Calculated values of the band gaps are reported for 10 crystals that contain tin. GPAW was used throughout, with LDA+U as the method. The structures used here were obtained from a preceding relaxation with PBEsol. The mean atomic mass was obtained from the formula and not from the calculations.

| crystal | band gap (eV) | mean atomic mass (u) |
|---|---|---|
| Mg4SiSnO8 (I-4) | 2.73 | 27 |
| SnSiO3 (R3m) | 1.06 | 39 |
| Cd4SiSnO8 (I-4) | 0.91 | 52 |
| SnO2 (rutile) | 0.71 | 50 |
| Cu4SiSnO8 (I-4) | 0.61 | 38 |
| InCuSnO4 (Pmc2_1) | 0.00 | 52 |
| InHgSnO4 (Pmc2_1) | 0.00 | 71 |
| In2NiSnO6 (P-6m2) | 0.00 | 50 |
| In2CdSnO6 (P-6m2) | 0.00 | 56 |
| In2CuSnO6 (P-6m2) | 0.00 | 51 |

On the whole, crystals with a higher mean atomic mass are found to have a smaller band gap. This tendency does not hold for Cd4SiSnO8 and In2NiSnO6. Although Cd4SiSnO8 has the higher mean atomic mass of the two (52 u against 50 u), its band gap, 0.91 eV, is larger than that of In2NiSnO6, 0.00 eV.